## Crystals of space group Immm: shear modulus and mean nearest-neighbour distance

The table lists the shear modulus and mean nearest-neighbour distance of 8 crystals of space group Immm, calculated with MACE-MPA-0 in MACE 0.3.16.

```
crystal	shear modulus (GPa)	mean nearest-neighbour distance (Å)
HfV3O8	90	1.944
Zn2BeSe3	42	2.543
Zr2InN3	76	2.305
HfTi2CN2	180	2.176
Hf2TeN2	40	2.280
WB4	193	1.900
Co2Cu3	64	2.482
Hf2SeN2	52	2.249
```

- Across the table, the mean nearest-neighbour distance tends to be smaller in crystals whose shear modulus is higher.
- Zr2InN3 departs from this pattern relative to Hf2SeN2. Its shear modulus is higher, 76 GPa against 52 GPa, while its mean nearest-neighbour distance is larger, 2.305 Å against 2.249 Å.
- The mean nearest-neighbour distance is largest for Zn2BeSe3 (2.543 Å) and smallest for WB4 (1.900 Å).